The values of formation energies in this table are calculated, not measured. They come from r2SCAN runs in GPAW for 14 crystals that contain nitrogen. Unlike the other columns, the mean atomic mass follows directly from the formula.

```
crystal           formation energy (eV/atom)  mean atomic mass (u)
TaW5N6 (Pm)                          −0.3517                    99
ZrHfN2 (C2)                          −1.9258                    74
Ti5MoN6 (C2/m)                       −1.6502                    35
Zr5Hf3N8 (P-6m2)                     −1.8975                    69
W2MoN3 (Amm2)                        −0.2543                    84
InNO4 (P3_121)                       −0.6243                    32
B2AsN (P-4m2)                         0.0501                    28
Na2BrN (P-6m2)                       −0.8742                    35
TaNb2VN4 (P-6m2)                     −1.2897                    59
ZrHf2CN2 (I4mm)                      −1.7030                    81
ZrNb2CN2 (P3m1)                      −1.2030                    53
AlIn7N8 (Pm)                         −0.2452                    59
ZrN (rock salt)                      −1.9524                    53
Hf2SeN2 (P-3m1)                      −1.8755                    93
```

These data show no clear trend of mean atomic mass with formation energy. The formation energy ranges from −1.9524 eV/atom for ZrN to 0.0501 eV/atom for B2AsN.